## Films that contain platinum: work function and density of states near the Fermi level

For this part of the report, 8 films that contain platinum were calculated with optB88-vdW in CP2K 2026.2, and their work function and density of states near the Fermi level are given in the table. The crystal structures used here had been relaxed beforehand with r2SCAN.

```
crystal         crystal structure    film  work function (eV)  DOS within 0.2 eV of the Fermi level (states/eV per atom)
Pt3Ru2(10-11)                R-3m   4.7 Å                5.48                                                       1.56
HgPt3(111)             Cu3Au type  11.5 Å                5.47                                                       1.01
TiPt3(111)             Cu3Au type  11.3 Å                5.43                                                       0.48
PtRu(100)                  Pmn2_1   8.2 Å                5.23                                                       1.46
PtGe(001)                    Pnma   9.1 Å                4.84                                                       0.44
MgNbPt2(110)               P4/mmm  10.1 Å                4.59                                                       0.61
AgPtBi2(10-10)              P-3m1  11.5 Å                4.22                                                       0.44
Sc2Pt3Si2(010)               Pbam  13.0 Å                3.77                                                       0.42
```

At the top end, the density of states near the Fermi level of Pt3Ru2(10-11) was 1.56 states/eV per atom. At the bottom end was Sc2Pt3Si2(010), with a density of states near the Fermi level of 0.42 states/eV per atom. I found that a larger work function usually went together with a higher density of states near the Fermi level. This did not hold for HgPt3(111) and PtRu(100). The work function of HgPt3(111) was larger, 5.47 eV against 5.23 eV, yet its density of states near the Fermi level was lower, 1.01 states/eV per atom against 1.46 states/eV per atom.